### Electron affinity, ionisation energy and minimum direct gap of films with (11-20) faces that contain germanium from calculation

The table lists 7 films with (11-20) faces that contain germanium with their electron affinity, ionisation energy and minimum direct gap, calculated with PBE in SIESTA. The structures used here had first been relaxed with LDA.

| crystal | crystal structure | film | electron affinity (eV) | ionisation energy (eV) | minimum direct gap (eV) |
|---|---|---|---|---|---|
| Si3Ge(11-20) | P3m1 | 5.8 Å, H-capped | 2.89 | 5.1 | 2.5 |
| GeSn(11-20) | R-3m | 4.3 Å, H-capped | 3.16 | 4.9 | 2.0 |
| Ga2GeTe(11-20) | R3m | 4.2 Å | 3.67 | 4.9 | 1.3 |
| Si2GeSnC2(11-20) | P3m1 | 3.5 Å | 4.00 | 4.6 | 0.9 |
| Ge3C(11-20) | R3m | 3.6 Å | 4.00 | 4.5 | 0.7 |
| Ge2SnTe2Se(11-20) | P3m1 | 8.3 Å | 3.88 | 4.5 | 0.7 |
| Si2Ge5C(11-20) | P3m1 | 3.8 Å | 4.16 | 4.6 | 0.5 |

Of all entries, Si2Ge5C(11-20) has the largest electron affinity (4.16 eV) and Si3Ge(11-20) has the smallest (2.89 eV). The minimum direct gap and the electron affinity tend to move in opposite directions: a larger minimum direct gap usually means a smaller electron affinity. The tendency does not hold for Si2GeSnC2(11-20) and Ge2SnTe2Se(11-20). Although Si2GeSnC2(11-20) has the larger minimum direct gap, 0.9 eV compared with 0.7 eV, its electron affinity of 4.00 eV is larger than the 3.88 eV of Ge2SnTe2Se(11-20). A mean electron affinity of 4.05 eV holds for the 3 crystals that contain carbon, against 3.40 eV for the rest.